For 9 crystals of space group Pm-3m that contain fluorine, density and mean nearest-neighbour distance were computed at the PET-OMAD-S level with UPET 0.3.1, as listed below. Mean atomic mass needs no calculation. The formula fixes it.

| crystal | density (g/cm³) | mean atomic mass (u) | mean nearest-neighbour distance (Å) |
|---|---|---|---|
| Ca3PbF8 | 4.662 | 40 | 2.38 |
| Cs3KF4 | 4.298 | 64 | 2.92 |
| Ca3CdF8 | 4.027 | 32 | 2.34 |
| Rb3KF4 | 3.606 | 46 | 2.78 |
| Na4I3F | 3.486 | 61 | 3.08 |
| Rb4Cl3F | 2.976 | 58 | 3.19 |
| Na4BrF3 | 2.763 | 29 | 2.58 |
| Na4HF3 | 2.441 | 19 | 2.34 |
| Li4Cl3F | 2.183 | 19 | 2.44 |

Crystals with a larger mean nearest-neighbour distance mostly have a higher mean atomic mass as well. Compare Li4Cl3F with Ca3CdF8: mean nearest-neighbour distance 2.44 Å and 2.34 Å, mean atomic mass 19 u and 32 u. Here the larger mean nearest-neighbour distance comes with the lower mean atomic mass.